Below are Poisson's ratio, transverse speed of sound and lattice parameter b for 14 crystals of space group Pm that contain silicon. All values come from MACE-MPA-0 calculations run in MACE.

\begin{tabular}{lrrr}
\hline
crystal & Poisson's ratio & transverse speed of sound (km/s) & b (Å) \\
\hline
TiNiPt2Si4 & 0.337 & 2.56 & 3.41 \\
NiPt2RuSi4 & 0.311 & 2.83 & 3.42 \\
PtIrSi & 0.411 & 1.64 & 3.68 \\
NiPd3Pt2Si3 & 0.376 & 2.11 & 3.62 \\
Ta4CoNi3Si4 & 0.297 & 3.22 & 3.67 \\
TiPt2IrSi4 & 0.323 & 2.52 & 3.45 \\
ZrTi3Si2Ge2 & 0.262 & 3.89 & 3.70 \\
Si6SnC & 0.271 & 3.57 & 3.78 \\
ZrPt7Si8 & 0.365 & 2.14 & 3.60 \\
CoNi6IrSi8 & 0.307 & 3.30 & 3.28 \\
Ti3CoSi4 & 0.289 & 3.90 & 3.68 \\
NiAgPt2Si4 & 0.355 & 2.17 & 3.55 \\
Co2Ni2Si3Ge & 0.299 & 3.49 & 3.23 \\
Hf2SiGeO8 & 0.277 & 3.81 & 3.05 \\
\hline
\end{tabular}

Si6SnC and Hf2SiGeO8 mark the two ends of the range in lattice parameter b, with 3.78 Å and 3.05 Å. Compared crystal by crystal, lattice parameter b and Poisson's ratio follow no recognizable pattern. Splitting the table by whether the crystals contain germanium gives a mean lattice parameter b of 3.33 Å for those 3 and 3.56 Å for the others.